The values in the table below are the minimum direct gap, ionisation energy and electron affinity of 7 films with (100) faces, calculated with LDA using CP2K.

| crystal | crystal structure | film | minimum direct gap (eV) | ionisation energy (eV) | electron affinity (eV) |
|---|---|---|---|---|---|
| B3AsN2(100) | Imm2 | 5.7 Å | 2.547 | 5.847 | 3.5 |
| Sc2AlN3(100) | C2/m | 9.2 Å | 1.091 | 4.340 | 3.7 |
| SnPb2S3(100) | Immm | 8.3 Å | 1.010 | 4.643 | 3.8 |
| Bi2SO2(100) | I4/mmm | 3.8 Å | 1.435 | 5.246 | 3.8 |
| ZrO2(100) | Pca2_1 | 5.3 Å | 3.663 | 7.756 | 4.1 |
| Al2InSbAs2(100) | Imm2 | 10.5 Å | 0.943 | 5.014 | 4.5 |
| SiGeO4(100) | P-42_1m | 8.6 Å | 3.183 | 8.763 | 5.6 |

The ionisation energy and the minimum direct gap broadly go together here, so that a higher ionisation energy usually comes with a larger minimum direct gap. An example that does not follow the pattern is Al2InSbAs2(100), whose ionisation energy of 5.014 eV exceeds the 4.340 eV of Sc2AlN3(100), while the minimum direct gap of Al2InSbAs2(100) (0.943 eV) is smaller than that of Sc2AlN3(100) (1.091 eV). SiGeO4(100) comes out with the highest ionisation energy in the table (8.763 eV), and Sc2AlN3(100) with the lowest ionisation energy (4.340 eV). Averaged over the 3 crystals that contain oxygen, the ionisation energy is 7.255 eV, compared with 4.961 eV for the rest.